Calculated density and mean nearest-neighbour distance for crystals of two elements

Here are 15 crystals of two elements with their density and mean nearest-neighbour distance. The values were calculated with r2SCAN, using the unnamed plane-wave code. The mean atomic mass is fixed by the formula, so it is not something the calculations produced.

| crystal | mean atomic mass (u) | density (g/cm³) | mean nearest-neighbour distance (Å) |
|---|---|---|---|
| TaAg4 (I4/m) | 122 | 11.89 | 2.842 |
| InAg (Imma) | 111 | 8.81 | 2.839 |
| Nb7W (I4/mmm) | 104 | 9.79 | 2.833 |
| Hg3As2 (Pn-3m) | 150 | 9.18 | 2.806 |
| AlAg (CsCl type) | 67 | 6.83 | 2.772 |
| Rh7Sn (Fm-3m) | 105 | 12.13 | 2.728 |
| HfSi2 (I4/mmm) | 78 | 8.16 | 2.666 |
| TiRu (CsCl type) | 74 | 8.58 | 2.656 |
| MgS (NiAs type) | 28 | 2.65 | 2.606 |
| Cu7Ge (Fm-3m) | 65 | 9.05 | 2.561 |
| AlCu (P4/nmm) | 45 | 5.67 | 2.531 |
| V2Al (P4_2/mnm) | 43 | 5.18 | 2.467 |
| SiGe13 (R3m) | 69 | 5.10 | 2.443 |
| ZrO2 (Pbcn) | 41 | 5.48 | 2.045 |
| YC2 (I4/mmm) | 38 | 4.49 | 1.677 |

Of the crystals in the table, TaAg4 has the largest mean nearest-neighbour distance (2.842 Å) and YC2 the smallest mean nearest-neighbour distance (1.677 Å). As a rough guide, the crystals whose mean nearest-neighbour distance is larger are mostly also the ones whose mean atomic mass is higher. An example that does not fit is MgS, whose mean nearest-neighbour distance of 2.606 Å is larger than the 2.443 Å of SiGe13, while its mean atomic mass, at 28 u, is lower than the 69 u of SiGe13. Although Hg3As2 and AlAg hardly differ in mean nearest-neighbour distance (2.806 Å, 2.772 Å), they differ clearly in mean atomic mass (150 u, 67 u).